Using SevenNet with SevenNet-l3i5, we computed the volume per atom and density for a set of 16 crystals that contain zinc, listed in the table that follows. Mean atomic masses are included for reference. They come from the formulas, not from the calculations.

```
crystal           structure  volume per atom (Å³)  mean atomic mass (u)  density (g/cm³)
Mg5ZnO6                P2/m                   9.7                    24              4.0
ZnCu3O4                Pmm2                  11.2                    40              6.0
Na2HfZnO4              C2/m                  11.9                    44              6.2
HfZnO3                  R32                  12.0                    58              8.1
ZnCdO2               P4/mmm                  12.2                    52              7.2
MgZnO2                   Pm                  12.3                    30              4.1
Na2ZnO2              P2_1/c                  13.7                    29              3.5
Ba3MgZn2B3O9F3           R3                  14.2                    38              4.5
Zn4Cu2AuPt             Pmmm                  14.4                    98             11.3
ZrZn2           cubic Laves                  17.0                    74              7.2
ZnGeSeC          I2_12_12_1                  17.6                    57              5.4
ZnBeSe2               I-42d                  20.4                    58              4.7
ZnCu2GeSe2S2           Fmm2                  20.7                    61              4.9
Zn2SeS                   Cm                  22.0                    60              4.6
ZnSe                 P6_3mc                  23.7                    72              5.1
Zn2CdHg3Te6              Cm                  34.3                   134              6.5
```

The largest volume per atom belongs to Zn2CdHg3Te6 and the smallest volume per atom to Mg5ZnO6, with 34.3 Å³ and 9.7 Å³ respectively. The mean atomic mass and the volume per atom follow each other fairly well. A higher mean atomic mass usually means a larger volume per atom.

An exception to this trend shows up with Na2HfZnO4 and Na2ZnO2. Although Na2HfZnO4 has the higher mean atomic mass of the two (44 u against 29 u), its volume per atom is smaller, at 11.9 Å³ against 13.7 Å³. The mean volume per atom is 12.2 Å³ among the 8 crystals that contain oxygen and 21.3 Å³ among the rest.